For 7 point defects in crystals that contain cadmium, I calculated the maximum gap near the Fermi level, distance to the site's neighbours and change in volume per atom with PBEsol in Quantum ESPRESSO 7.5. The results are in the table below.

```
crystal,crystal structure,defect,max. gap near the Fermi level (eV),mean distance to neighbours (Å),change in volume (%)
Zn5CdS6,P3m1,"Br-doped, cell of 36 atoms",1.262,2.690,2.764
Zn3Cd3SeS5,P3m1,"Br-doped, cell of 36 atoms",0.851,2.802,2.049
CaCd2C3N6,C2/m,5.56% O,2.357,1.216,1.445
CdS,Imm2,"12.5% As, +0.75% biaxial strain in the (110) plane",0.452,2.569,0.858
MgCd3O4,P-43m,8.33% Y,0.422,2.141,0.781
BaCd2P2,P-3m1,"As-doped, cell of 30 atoms",0.684,2.732,0.636
Al2CdS4,spinel,6.25% Mg,2.404,2.558,0.549
```

The maximum gap near the Fermi level is largest for Al2CdS4 with 6.25% Mg and smallest for MgCd3O4 with 8.33% Y, at 2.404 eV and 0.422 eV. Across these crystals, the maximum gap near the Fermi level and the distance to the site's neighbours vary without any clear relation to each other. Although the maximum gap near the Fermi level of CaCd2C3N6 with 5.56% O and that of Al2CdS4 with 6.25% Mg are almost equal, at 2.357 eV and 2.404 eV, their distance to the site's neighbours differs clearly: 1.216 Å against 2.558 Å.